### Table of work function and surface energy for films with (010) faces that contain silicon

Listed here are work function and surface energy for 13 films with (010) faces that contain silicon. They were obtained from calculations with the unnamed code at the r2SCAN level.

| crystal | crystal structure | film | work function (eV) | surface energy (J/m²) |
|---|---|---|---|---|
| TiSiGe(010) | Fdd2 | 10.8 Å | 3.9 | 1.849 |
| Pd2SiGe(010) | Pmc2_1 | 6.3 Å | 4.3 | 1.613 |
| Ni2SiGe(010) | Pmc2_1 | 17.2 Å | 4.4 | 2.170 |
| TiPtSi(010) | Pnma | 3.8 Å | 4.5 | 2.241 |
| HfTiSi4(010) | Amm2 | 5.4 Å | 4.6 | 2.165 |
| WSiGe(010) | Pmmn | 4.0 Å | 4.6 | 1.999 |
| HfVSi4(010) | Amm2 | 5.4 Å | 4.6 | 1.936 |
| NiPtSiGe(010) | P2_1/m | 3.6 Å | 4.7 | 1.137 |
| HfCoNiSi2(010) | C2/m | 7.4 Å | 4.7 | 2.586 |
| CoPtSi2(010) | Pmc2_1 | 5.9 Å | 4.7 | 2.243 |
| TiTaSi4(010) | Amm2 | 7.1 Å | 4.8 | 1.878 |
| Pt2SiGe(010) | P2_1/m | 7.3 Å | 4.8 | 1.375 |
| NiPtSi2(010) | Pmn2_1 | 5.4 Å | 5.1 | 1.923 |

- Of the crystals listed, NiPtSi2(010) has the largest work function, at 5.1 eV, and TiSiGe(010) the smallest, at 3.9 eV.
- Sorting the crystals by surface energy gives no systematic ordering of the work function.
- The surface energy of TiSiGe(010) (1.849 J/m²) is close to that of TiTaSi4(010) (1.878 J/m²), while their work functions differ markedly: 3.9 eV against 4.8 eV.
- The 5 crystals that contain platinum have a mean work function of 4.8 eV. For the others the mean is 4.5 eV.